Progress table: Poisson's ratio, bulk modulus, lattice parameter a and Debye temperature of crystals of space group Pmm2 that contain selenium

I have now computed Poisson's ratio, bulk modulus, lattice parameter a and Debye temperature for 10 crystals of space group Pmm2 that contain selenium with PET-OMat-S, running UPET 0.3.1, and the results are collected in the following table.

```
crystal       Poisson's ratio  bulk modulus (GPa)   a (Å)  elastic Debye temperature (K)
Cu3TeSe                  0.36               68.54  3.9634                          217.8
MgCuSeS                  0.42               59.80  3.9459                          202.3
MgCdSeS                  0.35               48.83  4.2154                          232.2
ZnHgTeSe                 0.32               42.26  4.3585                          176.7
MgMnTeSe                 0.36               40.97  4.3692                          190.7
Mg2Cd2Te2SeS             0.34               40.11  4.4301                          194.6
Cd2Hg2Te2SeS             0.34               39.30  4.5097                          153.0
CdHgTeSe                 0.34               37.54  4.5617                          150.9
Mg2Cd2Te3Se              0.34               36.88  4.5755                          177.9
Rb2Li2SeS                0.23               21.91  4.5366                          239.3
```

Broadly, a crystal with a higher bulk modulus has a smaller lattice parameter a in these results. The trend fails for Cu3TeSe and MgCuSeS. Cu3TeSe leads in bulk modulus, 68.54 GPa to 59.80 GPa, and yet its lattice parameter a of 3.9634 Å is larger than the 3.9459 Å of MgCuSeS. Among the crystals that contain cadmium, 5 in all, the lattice parameter a averages 4.4585 Å, against 4.2347 Å for the others.